Listed below are volume per atom and density of 17 crystals of four elements. All values were calculated with PBEsol using VASP 6.6.1.

| crystal | structure | volume per atom (Å³) | density (g/cm³) |
|---|---|---|---|
| AlGa3PN3 | Cm | 13.1 | 4.881 |
| TiFeSb2O6 | Pmm2 | 13.0 | 5.659 |
| K3Ru2Br10O | I4/mmm | 29.0 | 4.060 |
| YSc2GaN4 | Cm | 11.6 | 5.473 |
| CaCr4CoO8 | F-43m | 10.9 | 4.738 |
| AlFeNiRh | Pmmm | 12.3 | 8.250 |
| LiAgIr2O6 | R3 | 10.6 | 9.359 |
| In3SbAsN | Cm | 24.9 | 6.161 |
| Mn2GaCo4Ge | R-3m | 11.2 | 9.026 |
| HfTi2NbO8 | Cmm2 | 11.2 | 6.107 |
| V2NiMoSi2 | R3m | 13.7 | 6.333 |
| Zr2HfTaSi4 | Pmm2 | 17.0 | 7.995 |
| Ba3CdSn4O12 | Pmm2 | 13.8 | 7.183 |
| CaGaAsO | P6_3mc | 18.7 | 4.466 |
| Ba2SrZr3O9 | Cmmm | 14.5 | 5.947 |
| Al2GaBN4 | I-4 | 9.4 | 4.218 |
| Ti2Ru2CN | I-4m2 | 11.4 | 7.844 |

Of all entries, K3Ru2Br10O has the largest volume per atom (29.0 Å³) and Al2GaBN4 the smallest (9.4 Å³). Volume per atom and density show no clear relation in this table. For reference: density equals mean atomic mass divided by volume per atom, times 1.6605 to go from u/Å³ to g/cm³. YSc2GaN4 and Ti2Ru2CN match in volume per atom (11.6 Å³ against 11.4 Å³) but not in density (5.473 g/cm³ against 7.844 g/cm³).